**Table of minimum direct gaps for crystals that contain gallium**

The table below gives the minimum direct gaps of 8 crystals that contain gallium, calculated with PBE+SOC in VASP 6.6.1. Before these calculations, the structures had been relaxed with PBEsol, which is not the method used for the values here. The mean atomic mass follows from the formula of each crystal and was not calculated.

| crystal | minimum direct gap (eV) | mean atomic mass (u) |
|---|---|---|
| GaAlN2 (P-4m2) | 2.8 | 31.2 |
| ScAl2Ga3N6 (P3m1) | 2.7 | 32.7 |
| YGaN2 (P-4m2) | 1.8 | 46.7 |
| YScGaN3 (P3m1) | 1.8 | 40.9 |
| ScAl2Ga3As6 (P3m1) | 0.8 | 63.1 |
| GaIn2P3 (P3m1) | 0.6 | 65.4 |
| GaInN2 (P-4m2) | 0.3 | 53.1 |
| GaInN2 (R3m) | 0.2 | 53.1 |

As a rule, the crystals with a higher mean atomic mass have a smaller minimum direct gap, though the rule is not strict. The tendency does not hold everywhere. Take GaIn2P3 and GaInN2 (R3m): GaIn2P3 has the higher mean atomic mass, 65.4 u against 53.1 u, but its minimum direct gap of 0.6 eV is larger than the 0.2 eV of GaInN2 (R3m).